**Computed density, formation energy and volume per atom of crystals that contain aluminium**

For 17 crystals that contain aluminium, density, formation energy and volume per atom were calculated with PET-OMat-S in UPET 0.3.1. The table sums up what came out. Keep in mind that the mean atomic mass is taken from the formula rather than calculated.

\begin{tabular}{lrrrr}
\hline
crystal & density (g/cm³) & formation energy (eV/atom) & mean atomic mass (u) & volume per atom (Å³) \\
\hline
Al3Ir5 (Cmmm) & 15.3 & -0.600 & 130.3 & 14.2 \\
HfTaAlC (P-3m1) & 10.6 & -0.633 & 99.6 & 15.6 \\
NbAl2Ir (I-4m2) & 9.1 & -0.480 & 84.8 & 15.5 \\
HfZn2Al (P4/mmm) & 8.5 & -0.318 & 84.1 & 16.5 \\
NbAlBi (Cc) & 8.2 & 0.071 & 109.6 & 22.2 \\
Al8Co3Ru5 (Pmmm) & 7.2 & -0.614 & 56.1 & 12.9 \\
YAlInN3 (I4mm) & 6.1 & -0.719 & 45.5 & 12.4 \\
ScAlCdCu (F-43m) & 5.9 & -0.198 & 62.0 & 17.5 \\
Sc6Al3GaIn2N12 (P-1) & 5.2 & -1.159 & 34.1 & 10.9 \\
Sc4AlInFe2 (Pmmm) & 5.0 & -0.308 & 54.2 & 18.1 \\
YSc2AlN4 (Pmm2) & 4.6 & -1.565 & 32.7 & 11.8 \\
Al5GaInAs7 (Cm) & 4.1 & -0.417 & 60.3 & 24.3 \\
Al3GaSe4 (I-42m) & 4.1 & -0.371 & 58.3 & 23.7 \\
AlGa4P5 (Imm2) & 3.7 & -0.463 & 46.1 & 20.9 \\
Al3GaP2N2 (Pm) & 3.3 & -0.714 & 30.1 & 15.2 \\
YAl2Si2 (P-3m1) & 3.3 & -0.374 & 39.8 & 20.1 \\
ScAl5N6 (P-4m2) & 3.2 & -1.437 & 22.0 & 11.3 \\
\hline
\end{tabular}

The largest volume per atom in the table belongs to Al5GaInAs7, at 24.3 Å³, and the smallest to Sc6Al3GaIn2N12, at 10.9 Å³. Sorting by formation energy mostly sorts by volume per atom as well: crystals with a higher formation energy generally show a larger volume per atom.

ScAlCdCu goes against this: its formation energy is higher than that of Al5GaInAs7 (-0.198 eV/atom against -0.417 eV/atom), yet its volume per atom is smaller (17.5 Å³ against 24.3 Å³). A further case is HfZn2Al. With -0.318 eV/atom, it has the higher formation energy compared with -0.463 eV/atom for AlGa4P5, yet its volume per atom of 16.5 Å³ is smaller than the 20.9 Å³ found for AlGa4P5. Taking the 5 crystals that contain nitrogen as one group, their mean volume per atom is 12.3 Å³, while the rest of the table averages 18.5 Å³.